# The volume per atom and shear modulus of crystals with the zinc-blende structure

For this report I calculated the volume per atom and shear modulus of 8 crystals with the zinc-blende structure, using MACE-MPA-0 in MACE 0.3.16, and the results are gathered in the table below.

```
crystal  volume per atom (Å³)  shear modulus (GPa)
RbF                      30.9                 2.08
GaP                      20.9                41.22
NbC                      14.2                34.38
PtSi                     19.7                 8.20
HgO                      18.7                 5.23
LaAs                     39.5                 2.23
InAs                     29.7                20.48
BN                        6.0               307.04
```

On the whole, crystals with a higher shear modulus have a smaller volume per atom, although the pattern is not perfect. GaP and HgO are a case where the tendency fails, since GaP has the higher shear modulus (41.22 GPa compared with 5.23 GPa) but a volume per atom that is larger (20.9 Å³ compared with 18.7 Å³). Of the crystals in the table, LaAs has the largest volume per atom (39.5 Å³) and BN has the smallest volume per atom (6.0 Å³).